Below are calculated formation energy and band gap for 8 crystals of space group Imma that contain oxygen. The method throughout is PBEsol, and the code is GPAW. We list the mean atomic mass for reference only, since it comes from the formula and not from the calculations.

| crystal | formation energy (eV/atom) | band gap (eV) | mean atomic mass (u) |
|---|---|---|---|
| CaTa2SnO7 | -2.67 | 1.0 | 57.52 |
| BaZrGe2O7 | -2.34 | 2.2 | 44.16 |
| TiMnNiO4 | -1.83 | 0.0 | 32.21 |
| BaZrSn2O7 | -2.37 | 2.3 | 52.54 |
| BaZrSi2O7 | -2.76 | 2.1 | 36.07 |
| ScAlO3 | -3.26 | 3.5 | 23.99 |
| PbTiO3 | -2.35 | 1.5 | 60.61 |
| BaZrPb2O7 | -1.90 | 0.6 | 68.63 |

There is a rough trend in the table: a larger band gap mostly comes with a lower formation energy. For BaZrGe2O7 and CaTa2SnO7 the rule breaks down. The band gap is 2.2 eV for BaZrGe2O7 and 1.0 eV for CaTa2SnO7, while the formation energy is -2.34 eV/atom for BaZrGe2O7 and -2.67 eV/atom for CaTa2SnO7, so the formation energy of BaZrGe2O7 is higher. We see the same kind of break with BaZrSn2O7 and BaZrSi2O7 too. For band gap, BaZrSn2O7 has 2.3 eV and BaZrSi2O7 has 2.1 eV, so the band gap of BaZrSn2O7 is larger. For formation energy, however, BaZrSn2O7 has -2.37 eV/atom and BaZrSi2O7 has -2.76 eV/atom, which means the formation energy of BaZrSn2O7 is higher. Do not expect a clean trend down the group here: in BaZrSi2O7 2.1 eV, BaZrGe2O7 2.2 eV, BaZrSn2O7 2.3 eV, BaZrPb2O7 0.6 eV the band gap neither rises nor falls throughout.